This table collects calculated net spin moment per atom and band gap for 6 crystals of space group I4/mcm that contain oxygen, obtained with PBE as implemented in VASP.

```
crystal   net moment per atom (μB)  band gap (eV)
CaMnO3                        0.00           0.56
SrMnO3                        0.00           0.45
Ba3VO5                        0.11           0.00
CaRuO3                        0.37           0.00
MgMnO3                        0.00           0.49
Li5VP2O9                      0.12           0.00
```

Crystals with a larger net spin moment per atom mostly have a smaller band gap. Taking only the 3 crystals that contain manganese, the mean net spin moment per atom comes to 0.00 μB. The remaining crystals give 0.20 μB.